## Defect formation energy and maximum gap near the Fermi level for a set of point defects in crystals that contain oxygen

In this example we computed the defect formation energy and maximum gap near the Fermi level of 12 point defects in crystals that contain oxygen. Every calculation used PBE and was run in Quantum ESPRESSO 7.5.

| crystal | crystal structure | defect | defect formation energy (eV) | max. gap near the Fermi level (eV) |
|---|---|---|---|---|
| ZrHf2TiO8 | I-42m | Zr-on-Hf antisite, cell of 24 atoms | 0.3 | 3.4 |
| LiO | P6_3/mmc | Li interstitial, cell of 33 atoms | 2.3 | 1.2 |
| Al3GaO6 | R3 | Ga-on-Al antisite (site 2 of 3), cell of 40 atoms | 3.1 | 4.4 |
| LaScSi2O7 | C2 | La interstitial, cell of 34 atoms | 3.6 | 4.0 |
| KNbO3 | R3m | K vacancy, cell of 34 atoms | 4.3 | 2.4 |
| TiO2 | P4_2/mnm | N interstitial, cell of 25 atoms | 4.6 | 0.9 |
| Si3GeO8 | C2 | O vacancy (site 4 of 4), cell of 23 atoms | 5.0 | 4.5 |
| ZrTi3O8 | P1 | O vacancy (site 8 of 8), cell of 23 atoms | 5.3 | 2.2 |
| LaYO3 | Cm | O vacancy (site 1 of 9), cell of 29 atoms | 6.1 | 2.8 |
| MgZn3O4 | Amm2 | Mg vacancy, cell of 31 atoms | 7.8 | 1.4 |
| Mg2GeO4 | P-3m1 | Mg vacancy (site 2 of 2), cell of 27 atoms | 9.9 | 3.0 |
| ZrHfSi2O8 | I-4m2 | Si vacancy (site 2 of 2), cell of 35 atoms | 14.8 | 3.7 |

The maximum gap near the Fermi level was largest for the O vacancy in Si3GeO8 at 4.5 eV and smallest for the N interstitial in TiO2 at 0.9 eV. We also compared the defect formation energy with the maximum gap near the Fermi level, but in this table the two showed no clear relation. We split the table into two groups. The 3 crystals that contain silicon had a mean maximum gap near the Fermi level of 4.1 eV, and the rest had a mean of 2.4 eV. All defects were treated as neutral, and their energies were given for atoms exchanged with the pure elements.